The values in the table are computed ones: the densities of states near the Fermi level of 12 crystals of three elements, from AM05 runs in Quantum ESPRESSO. Before these calculations, the structures had already been relaxed with PBE. The mean atomic mass in the table is not a result of the calculations but follows directly from the formula.

```
crystal           DOS within 0.2 eV of the Fermi level (states/eV per atom)  mean atomic mass (u)
HgPt5P (P4/mmm)                                                         0.5                172.42
Au5PdSn2 (Pmm2)                                                         0.3                166.09
Ru6WMo (P-6m2)                                                          1.0                110.78
La3GaBr3 (Pm-3m)                                                        0.3                103.74
La3CoBr3 (Pm-3m)                                                        1.1                102.20
Ni6WMo (P-6m2)                                                          0.9                 78.99
HfWO4 (Cmmm)                                                            0.7                 71.05
CoPtB2 (I-4m2)                                                          0.3                 68.91
CoPt2Si6 (P-3m1)                                                        0.2                 68.62
Zr2NiP (P2_1/m)                                                         0.7                 68.03
HfPdO3 (R-3)                                                            1.1                 66.58
LaNi2P2 (I4/mmm)                                                        0.4                 63.65
```

- CoPt2Si6 and Zr2NiP have almost the same mean atomic mass, 68.62 u and 68.03 u, but their density of states near the Fermi level differs clearly, 0.2 states/eV per atom against 0.7 states/eV per atom.
- In this table the mean atomic mass and the density of states near the Fermi level show no clear relation to each other.
- If we split the table into the 3 crystals that contain platinum and the rest, the mean density of states near the Fermi level comes out at 0.3 states/eV per atom and 0.7 states/eV per atom respectively.